Below are the bulk modulus, shear modulus and volume per atom for 7 crystals that contain indium. All values are my own calculations, done with PBE+D4 in VASP 6.6.1.

\begin{tabular}{lrrrr}
\hline
crystal & structure & bulk modulus (GPa) & shear modulus (GPa) & volume per atom (Å³) \\
\hline
Al3InP4 & P-43m & 83 & 42 & 21.4 \\
GaInP2 & P-4m2 & 74 & 40 & 22.7 \\
AlInP2 & P-4m2 & 77 & 38 & 22.7 \\
AlIn3P4 & P-43m & 71 & 34 & 24.1 \\
InP & zinc blende & 66 & 31 & 25.6 \\
InAlSb2 & P-4m2 & 49 & 24 & 31.8 \\
GaInSe3 & R3m & 38 & 18 & 25.3 \\
\hline
\end{tabular}

On the whole, the bulk modulus is lower where the volume per atom is larger. InP and GaInSe3 go against this. InP has the larger volume per atom of the two, 25.6 Å³ compared with 25.3 Å³, but its bulk modulus, 66 GPa, is higher than the 38 GPa of GaInSe3. The volume per atom is almost equal for InP and GaInSe3, 25.6 Å³ against 25.3 Å³, yet the bulk modulus differs clearly, 66 GPa against 38 GPa.